**Computed values of ionisation energy, minimum direct gap, electron affinity and surface energy across films that contain yttrium**

This section reports calculated ionisation energy, minimum direct gap, electron affinity and surface energy for 8 films that contain yttrium. All values were obtained with PBE as implemented in Quantum ESPRESSO 7.5.

```
crystal,crystal structure,film,ionisation energy (eV),minimum direct gap (eV),electron affinity (eV),surface energy (J/m²)
YSc2N3(010),Immm,4.7 Å,3.1,0.5,2.562,0.99
YNbO4(010),C2/c,16.6 Å,7.1,3.4,3.738,1.01
YScInN3(11-20),P3m1,5.0 Å,3.6,0.4,3.153,2.10
La2LuYO6(11-20),P3m1,5.7 Å,3.9,2.6,1.410,1.05
YAlN2(11-20),R3m,3.4 Å,3.3,1.5,1.991,0.83
YN(001),rock salt,7.4 Å,3.2,0.4,2.811,1.00
KYF4(11-20),R-3m,6.0 Å,8.2,6.2,1.974,0.32
YSc4N5(001),I4/m,9.2 Å,3.4,0.2,3.209,1.05
```

There is a general tendency for the minimum direct gap to be larger in crystals with a higher ionisation energy. Not every pair follows the trend, however. YSc4N5(001) has a higher ionisation energy than YSc2N3(010), with 3.4 eV compared with 3.1 eV, but its minimum direct gap of 0.2 eV is smaller than the 0.5 eV of YSc2N3(010). The comparison of YScInN3(11-20) with YAlN2(11-20) gives a further counterexample. Here YScInN3(11-20) has the higher ionisation energy (3.6 eV versus 3.3 eV), and its minimum direct gap, at 0.4 eV, is nevertheless smaller than the value of 1.5 eV for YAlN2(11-20). At the two ends of the range in minimum direct gap are YSc4N5(001), with 0.2 eV, and KYF4(11-20), with 6.2 eV. Averaged over the 5 crystals that contain nitrogen, the minimum direct gap is 0.6 eV. For the others, the average is 4.1 eV.